Each row of the table is one of 6 crystals of space group P3m1, and the columns give the elastic constant C44, formation energy and Young's modulus. These values were obtained by calculation with r2SCAN+rVV10 in VASP 6.6.1.

| crystal | C44 (GPa) | formation energy (eV/atom) | Young's modulus (GPa) |
|---|---|---|---|
| Ge3Te2Se | 33.16 | -0.08 | 65.5 |
| PtTeSe | 31.04 | -0.43 | 85.8 |
| WSnSe2S2 | 11.75 | -0.40 | 66.4 |
| PtSnS4 | 10.66 | -0.54 | 65.5 |
| HfSeS | 10.54 | -1.72 | 63.2 |
| ZrHfSeS3 | 10.37 | -1.80 | 63.4 |

- The highest elastic constant C44 belongs to Ge3Te2Se (33.16 GPa), the lowest to ZrHfSeS3 (10.37 GPa).
- A crystal with a higher elastic constant C44 will, more often than not, also have a higher formation energy.
- The trend breaks for PtTeSe and WSnSe2S2: PtTeSe has a higher elastic constant C44 (31.04 GPa, against 11.75 GPa for WSnSe2S2), but the formation energy of PtTeSe is lower, at -0.43 eV/atom against -0.40 eV/atom.
- Even with nearly equal elastic constant C44, at 10.66 GPa for PtSnS4 and 10.54 GPa for HfSeS, the two crystals differ clearly in formation energy, which is -0.54 eV/atom and -1.72 eV/atom.